The table below has 9 point defects in crystals that contain silicon in it. The columns are outward shift of the neighbours and defect formation energy. None of it is measured. It all comes from PET-OMAD-S runs in UPET.

```json
[
  {"crystal": "Si3Ge2O10", "crystal structure": "Imm2", "defect": "Si vacancy (site 1 of 2), cell of 29 atoms", "mean outward shift of neighbours (Å)": -0.323, "defect formation energy (eV)": 11.98},
  {"crystal": "HfReSi", "crystal structure": "P-62m", "defect": "Hf vacancy, cell of 26 atoms", "mean outward shift of neighbours (Å)": -0.064, "defect formation energy (eV)": 4.65},
  {"crystal": "Si3Ge4Sn", "crystal structure": "Pmm2", "defect": "Ge vacancy (next to 4 Si), cell of 31 atoms", "mean outward shift of neighbours (Å)": -0.413, "defect formation energy (eV)": 3.07},
  {"crystal": "Si3Ge7", "crystal structure": "Imm2", "defect": "Ge vacancy (site 3 of 4), cell of 29 atoms", "mean outward shift of neighbours (Å)": -0.460, "defect formation energy (eV)": 2.50},
  {"crystal": "TiSi", "crystal structure": "Cmmm", "defect": "Si-on-Ti antisite, cell of 32 atoms", "mean outward shift of neighbours (Å)": -0.030, "defect formation energy (eV)": 2.14},
  {"crystal": "TiPdSi2", "crystal structure": "Pmn2_1", "defect": "Pd-on-Ti antisite, cell of 32 atoms", "mean outward shift of neighbours (Å)": -0.043, "defect formation energy (eV)": 1.18},
  {"crystal": "Ti2TaNbSi4", "crystal structure": "Pmmm", "defect": "Nb-on-Si antisite (site 2 of 2), cell of 32 atoms", "mean outward shift of neighbours (Å)": 0.017, "defect formation energy (eV)": 0.48},
  {"crystal": "SiGe2Sn", "crystal structure": "R3m", "defect": "Si-on-Ge antisite (next to 3 Si and 1 Sn), cell of 28 atoms", "mean outward shift of neighbours (Å)": -0.043, "defect formation energy (eV)": 0.14},
  {"crystal": "Si3Ge2C", "crystal structure": "Imm2", "defect": "Ge-on-C antisite, cell of 30 atoms", "mean outward shift of neighbours (Å)": 0.359, "defect formation energy (eV)": -0.10}
]
```

Which crystal has the highest defect formation energy? That's the Si vacancy in Si3Ge2O10, at 11.98 eV. The lowest belongs to the Ge-on-C antisite in Si3Ge2C, at -0.10 eV. The defect formation energy and the outward shift of the neighbours mostly pull in opposite directions. The crystals with the higher defect formation energy tend to have the smaller outward shift of the neighbours. The trend isn't perfect. Compare the Si vacancy in Si3Ge2O10 with the Ge vacancy in Si3Ge7. Defect formation energy: 11.98 eV and 2.50 eV. Outward shift of the neighbours: -0.323 Å and -0.460 Å. So the Si vacancy in Si3Ge2O10 has the higher defect formation energy, but its outward shift of the neighbours is larger.

A note on the defects. They are neutral. The energies refer to exchange of atoms with the pure elements.